Each row is one of 15 crystals that contain hafnium. The columns give bulk modulus and Young's modulus. Every value was calculated with MACE-MPA-0, using MACE.

| crystal | structure | bulk modulus (GPa) | Young's modulus (GPa) |
|---|---|---|---|
| Hf3W2MoC3N3 | P31m | 222 | 235.2 |
| HfNb2VN4 | Pmm2 | 253 | 340.8 |
| HfTi2Nb3C5N | Cm | 289 | 441.3 |
| ZrHfNb2O8 | C2/m | 203 | 189.7 |
| Hf12CoAgBi4 | P-62m | 112 | 122.5 |
| Mg4HfSiO8 | F-43m | 149 | 178.6 |
| Hf4Ni7Ge6 | Im-3m | 156 | 205.2 |
| HfNbCr2N2 | P4mm | 265 | 311.6 |
| ZrHf2W3N6 | P3 | 243 | 142.7 |
| Hf2Ti4TaNbO16 | Imm2 | 181 | 214.1 |
| Ba2HfNbO6 | R-3m | 157 | 209.9 |
| HfNb3C4 | Pmmn | 314 | 370.1 |
| HfRu | CsCl type | 196 | 230.2 |
| HfSn3Se4S4 | R3m | 32 | 50.1 |
| ZrHf2TiC2N2 | P4/mmm | 275 | 462.4 |

Sorting by Young's modulus roughly sorts by bulk modulus too. The crystals with a higher Young's modulus mostly show a higher bulk modulus. Compare Hf2Ti4TaNbO16 with ZrHf2W3N6. The Young's modulus of Hf2Ti4TaNbO16 is higher, at 214.1 GPa against 142.7 GPa. The bulk modulus of Hf2Ti4TaNbO16 is lower, at 181 GPa against 243 GPa. This breaks the trend. The highest Young's modulus belongs to ZrHf2TiC2N2, at 462.4 GPa. The lowest belongs to HfSn3Se4S4, at 50.1 GPa. The 4 crystals that contain carbon have a mean Young's modulus of 377.2 GPa. The others average 199.6 GPa.